The table below holds 10 crystals that contain cobalt. Its columns give the volume per atom and density. The values come from calculations with SevenNet-l3i5 in SevenNet. The mean atomic mass is not a calculated result. It follows directly from the formula.

```
crystal     structure  volume per atom (Å³)  density (g/cm³)  mean atomic mass (u)
Rb2NaCoF6       Fm-3m                  15.2             4.02                  36.7
CoF2         P4_2/mnm                  12.1             4.42                  32.3
Al7Co4Rh         Pmmm                  15.0             4.88                  44.0
CoNiSi4          C2/m                  13.0             4.91                  38.3
MnAl2Co        P4/mmm                  12.3             5.65                  42.0
AlCo            P2_13                  12.3             5.80                  43.0
CoB              Pnma                   7.8             7.47                  34.9
Fe7Co           Fm-3m                  11.6             8.05                  56.2
Fe2CoNi2         P4/m                  11.1             8.63                  57.6
NbFeCo3Cu3      P-4m2                  12.1             8.88                  64.5
```

The range of the volume per atom runs from 7.8 Å³ for CoB to 15.2 Å³ for Rb2NaCoF6. Look at the density and the volume per atom side by side. Where the density is higher, the volume per atom is mostly smaller. Compare NbFeCo3Cu3 with CoB. The density of NbFeCo3Cu3 is higher, 8.88 g/cm³ against 7.47 g/cm³. But the volume per atom of NbFeCo3Cu3 is larger, 12.1 Å³ against 7.8 Å³. NbFeCo3Cu3 is denser than CoB, even with more volume per atom. The explanation lies in the atoms themselves. They weigh 64.5 u on average in NbFeCo3Cu3. In CoB, they weigh 34.9 u. With density set by mass over volume per atom, this is the full reason. CoNiSi4 and CoF2 give another counterexample. Here CoNiSi4 has a higher density than CoF2, at 4.91 g/cm³ versus 4.42 g/cm³. But the volume per atom of CoNiSi4 is larger, at 13.0 Å³ versus 12.1 Å³. Density is mean atomic mass divided by volume per atom. CoNiSi4 has the larger volume per atom. But its mean atomic mass is 38.3 u, compared with 32.3 u for CoF2. That heavier mass makes CoNiSi4 the denser crystal.